**Crystals of two elements: volume per atom and formation energy**

The table below lists the volume per atom and formation energy of 17 crystals of two elements, calculated with PET-OMAD-S in UPET.

```
crystal             volume per atom (Å³)  formation energy (eV/atom)
WMo (Cmme)                          15.5                     -0.0001
Sn5Bi3 (R3m)                        30.0                      0.0201
Ca3Li (Cu3Au type)                  36.4                      0.0548
Si3Ge (Pmc2_1)                      20.6                      0.0093
Si5C3 (Pm)                          12.4                      0.1287
InSb (CsCl type)                    25.9                      0.0870
Al2Si (P-3m1)                       15.4                      0.1212
Ta5Nb (Cmmm)                        17.7                      0.0010
PtRh (P4/mmm)                       14.2                     -0.0301
LiLa (CsCl type)                    27.9                      0.0882
MoB (WC type)                       11.1                     -0.0836
InN (wurtzite)                      15.5                     -0.0153
LiI (NiAs type)                     25.5                     -1.3398
CaGe2 (CdI2 type)                   22.5                     -0.5116
ZrSi2 (Fddd)                        16.2                     -0.6604
Ga3Au (Fm-3m)                       17.4                     -0.0452
TaNb (R-3m)                         18.2                      0.3015
```

The largest volume per atom in the table belongs to Ca3Li, at 36.4 Å³. The smallest belongs to MoB, at 11.1 Å³. The table does not suggest any clear connection between the formation energy and the volume per atom. Of the crystals in the table, 3 contain lithium. Their mean volume per atom is 29.9 Å³, while that of the other crystals is 18.0 Å³.